Table of densities of states near the Fermi level for crystals of three elements

This table collects calculated densities of states near the Fermi level for 9 crystals of three elements, obtained with r2SCAN in GPAW 26.7.0. The mean atomic mass column is derived from the formula, not from the calculations.

| crystal | mean atomic mass (u) | DOS within 0.2 eV of the Fermi level (states/eV per atom) |
|---|---|---|
| SiGeSn2 (Pmm2) | 84.53 | 0.03 |
| Nb2VN3 (R32) | 46.46 | 0.11 |
| Zn3Se2S (Immm) | 64.36 | 0.18 |
| ZrHf4N5 (Immm) | 87.52 | 0.28 |
| Zn6Bi3As (R-3m) | 109.41 | 0.28 |
| MgZnAu6 (P4/mmm) | 158.94 | 0.30 |
| Ga4Te3S3 (Immm) | 75.79 | 0.39 |
| CoAsS (P2/m) | 55.30 | 0.46 |
| HfNi2Si (Pmma) | 80.99 | 0.50 |

Of all entries, HfNi2Si has the highest density of states near the Fermi level (0.50 states/eV per atom) and SiGeSn2 the lowest density of states near the Fermi level (0.03 states/eV per atom). Within this table, the mean atomic mass cannot be read from the density of states near the Fermi level.